Below are SevenNet-0 results for 11 films that contain aluminium. The calculations were run in SevenNet 0.13.0 and give the surface energy and mean nearest-neighbour distance of each crystal.

```
crystal         crystal structure    film  surface energy (J/m²)  mean nearest-neighbour distance (Å)
Mn2AlB2(100)                 Cmmm   8.6 Å                   2.51                               2.0093
Sc3Al2N5(100)                C2/m  13.2 Å                   2.34                               2.0458
AlIr(110)               CsCl type  16.9 Å                   1.73                               2.5572
AlInO3(11-20)                 R3c  10.3 Å                   1.06                               1.9205
NbAlO4(010)                  Pbcn  11.3 Å                   0.96                               1.8498
Al2CuAg(11-20)              P-6m2   8.5 Å                   0.79                               2.5140
TaAlO4(001)                  C2/m   6.2 Å                   0.66                               1.8754
AlBiO3(11-20)                 R-3   5.0 Å                   0.61                               1.9152
AlGa5As6(010)                  Cm  18.3 Å                   0.54                               2.4707
AlInAs2(11-20)                R3m   4.2 Å                   0.37                               2.4902
AlGaAsN(11-20)               P3m1   3.6 Å                   0.13                               1.9677
```

The mean nearest-neighbour distance of AlIr(110) is the largest in this set, at 2.5572 Å. At the other end, NbAlO4(010) has a mean nearest-neighbour distance of 1.8498 Å. Within this set, the surface energy does not follow the mean nearest-neighbour distance in any evident way.